The table below lists the density and band gap of 11 crystals that contain rubidium, calculated with PBEsol in VASP.

| crystal | structure | density (g/cm³) | band gap (eV) |
|---|---|---|---|
| CsRbIn2BrCl5 | Imm2 | 3.543 | 1.066 |
| RbKAl2Ge2O8 | P3 | 3.375 | 3.667 |
| Rb2S3N2O3 | Pm | 2.614 | 1.136 |
| RbTi2PC | P4mm | 3.296 | 0.000 |
| RbLaMg4As4 | P2/m | 4.095 | 0.932 |
| RbKAu2 | Heusler | 6.969 | 0.000 |
| Rb2Mg2I3Br3 | P-6m2 | 3.908 | 3.250 |
| CsRbZrCl6 | F-43m | 3.235 | 3.591 |
| Rb6Br4O | R-3c | 3.539 | 1.660 |
| Rb2KTaO8 | I-42m | 4.493 | 3.155 |
| Rb4LiF5 | R-3m | 3.868 | 5.621 |

The density does not follow the band gap in any clear way here.